Table of band gaps for crystals of two elements

The following table holds the band gaps of 11 crystals of two elements. The values come from calculations in the unnamed code with r2SCAN+D4. The column of mean atomic mass is derived from the formula alone.

| crystal | structure | mean atomic mass (u) | band gap (eV) |
|---|---|---|---|
| InAs | Fm-3m | 94.9 | 0.00 |
| NiGe2 | Cmce | 68.0 | 0.00 |
| NiSi | P2_13 | 43.4 | 0.00 |
| Hf3Si2 | P4/mbm | 118.3 | 0.00 |
| WCl4 | C2/m | 65.1 | 0.41 |
| WCl6 | R-3 | 56.6 | 1.89 |
| GeO2 | rutile | 34.9 | 2.60 |
| TeO2 | Pbca | 53.2 | 2.63 |
| AlH3 | R-3c | 7.5 | 3.15 |
| ScCl3 | R-3 | 37.8 | 4.16 |
| SiF4 | I-43m | 20.8 | 8.90 |

In most cases, a larger band gap goes with a lower mean atomic mass. The tendency does not hold for WCl4 compared with NiSi. Although the band gap of WCl4 is larger, at 0.41 eV against 0.00 eV, its mean atomic mass of 65.1 u is higher than the 43.4 u of NiSi.